Results for crystals with the rock-salt structure: mean nearest-neighbour distance, Grüneisen parameter and elastic constant C44

The table below lists the mean nearest-neighbour distance, Grüneisen parameter and elastic constant C44 of 9 crystals with the rock-salt structure, as calculated with PET-OMAD-S in UPET.

\begin{tabular}{lrrr}
\hline
crystal & mean nearest-neighbour distance (Å) & Grüneisen parameter at 300 K & C44 (GPa) \\
\hline
CsBr & 3.59 & 1.6 & 2.98 \\
InP & 2.73 & 1.9 & 24.91 \\
GaN & 2.11 & 2.5 & 223.32 \\
YP & 2.80 & 1.7 & 40.39 \\
BaS & 3.17 & 1.4 & 16.15 \\
CaTe & 3.15 & 1.3 & 18.88 \\
InN & 2.33 & 2.3 & 122.01 \\
RbBr & 3.42 & 1.7 & 3.99 \\
KBr & 3.27 & 1.6 & 4.91 \\
\hline
\end{tabular}

- As a broad tendency, the crystals with a larger mean nearest-neighbour distance are the ones with a smaller Grüneisen parameter, though not in every case.
- The comparison between RbBr and CaTe departs from this pattern, since RbBr has the larger mean nearest-neighbour distance, 3.42 Å against 3.15 Å, while its Grüneisen parameter is larger, 1.7 against 1.3.
- The largest Grüneisen parameter in this set belongs to GaN (2.5), and the smallest Grüneisen parameter belongs to CaTe (1.3).